For 8 crystals of space group Pmc2_1 we calculated the lattice parameter a, density and band gap with PBE+D3 in CP2K. The values are set out in the following table. Unlike the other columns, the mean atomic mass is fixed by the formula and not calculated.

| crystal | a (Å) | density (g/cm³) | band gap (eV) | mean atomic mass (u) |
|---|---|---|---|---|
| SO2 | 4.873 | 2.4 | 4.1 | 21.35 |
| AlInP2 | 4.012 | 3.7 | 1.5 | 50.94 |
| SeO2 | 5.203 | 4.0 | 3.4 | 36.99 |
| GaInP2 | 4.010 | 4.4 | 0.9 | 61.62 |
| GaInAsP | 4.107 | 4.9 | 0.3 | 72.61 |
| GaInAs2 | 4.180 | 5.3 | 0.0 | 83.60 |
| TeO2 | 5.472 | 5.5 | 2.7 | 53.20 |
| AgBiO2 | 4.631 | 8.9 | 0.6 | 87.21 |

Of the crystals listed, SO2 has the largest band gap (4.1 eV) and GaInAs2 the smallest (0.0 eV). On the whole, crystals with a higher mean atomic mass have a smaller band gap. TeO2 and AlInP2 are an exception: the mean atomic mass of TeO2 is higher (53.20 u against 50.94 u), but its band gap of 2.7 eV is larger than that of AlInP2 (1.5 eV).

Band gaps from PBE+D3 are typically lower than those measured.